**A table of band gap, surface energy and mean nearest-neighbour distance for films with (100) faces that contain indium**

This table gives calculated band gap, surface energy and mean nearest-neighbour distance for 11 films with (100) faces that contain indium. The calculations used r2SCAN and were run in VASP 6.6.1.

\begin{tabular}{lrrrrr}
\hline
crystal & crystal structure & film & band gap (eV) & surface energy (J/m²) & mean nearest-neighbour distance (Å) \\
\hline
AlInTl2Se4(100) & I-42m & 4.0 Å & 1.40 & 0.24 & 2.68 \\
AlIn2As3(100) & I-4m2 & 10.5 Å & 1.09 & 0.66 & 2.54 \\
YScInN3(100) & C2/m & 14.7 Å & 0.87 & 2.47 & 2.21 \\
Al4InSb4P(100) & I-4 & 4.8 Å & 0.00 & 0.98 & 2.64 \\
GaIn2SbAs2(100) & Imm2 & 6.5 Å & 0.63 & 0.59 & 2.55 \\
InCl(100) & Cmcm & 6.4 Å & 2.07 & 0.18 & 2.74 \\
Sc5InN6(100) & C2/m & 6.8 Å & 1.21 & 1.38 & 2.22 \\
Al2InP3(100) & Imm2 & 7.9 Å & 1.82 & 0.91 & 2.36 \\
In5Sb2As3(100) & I-4m2 & 6.7 Å & 0.40 & 0.54 & 2.70 \\
Sc2AlIn2N5(100) & C2/m & 18.3 Å & 0.00 & 2.78 & 2.15 \\
In(100) & I4/mmm & 3.8 Å & 0.00 & 0.50 & 3.13 \\
\hline
\end{tabular}

On the whole, the surface energy drops as the mean nearest-neighbour distance rises, though not in every case. Compare Al4InSb4P(100) and AlIn2As3(100). The mean nearest-neighbour distance is 2.64 Å for Al4InSb4P(100) and 2.54 Å for AlIn2As3(100), so Al4InSb4P(100) has the larger mean nearest-neighbour distance. Still, its surface energy of 0.98 J/m² is higher than the 0.66 J/m² of AlIn2As3(100). The mean nearest-neighbour distance is largest for In(100) (3.13 Å) and smallest for Sc2AlIn2N5(100) (2.15 Å).